The table lists the band gap, formation energy, density and mean nearest-neighbour distance of 6 crystals that contain nitrogen. I calculated all values with LDA in CP2K.

```
crystal,structure,band gap (eV),formation energy (eV/atom),density (g/cm³),mean nearest-neighbour distance (Å)
ScAlB2N4,Pm,1.920,-1.3676,3.74,1.6419
Al2GaInN4,P-4m2,1.909,-1.0941,5.28,1.9261
Al2GaIn2N5,Cm,1.331,-0.9113,5.76,1.9388
Sc2AlN3,Immm,0.309,-2.0610,4.38,2.1072
In5As2P2N,R3m,0.000,-0.0789,5.56,2.4362
Ga5InSb3N3,Cm,0.000,-0.1418,6.23,2.1318
```

The density and the formation energy tend to move together in this set: crystals with a higher density usually have a higher formation energy. Al2GaIn2N5 does not follow this: its density is higher than that of In5As2P2N (5.76 g/cm³ against 5.56 g/cm³), yet its formation energy is lower (-0.9113 eV/atom against -0.0789 eV/atom). The formation energy is highest for In5As2P2N (-0.0789 eV/atom) and lowest for Sc2AlN3 (-2.0610 eV/atom).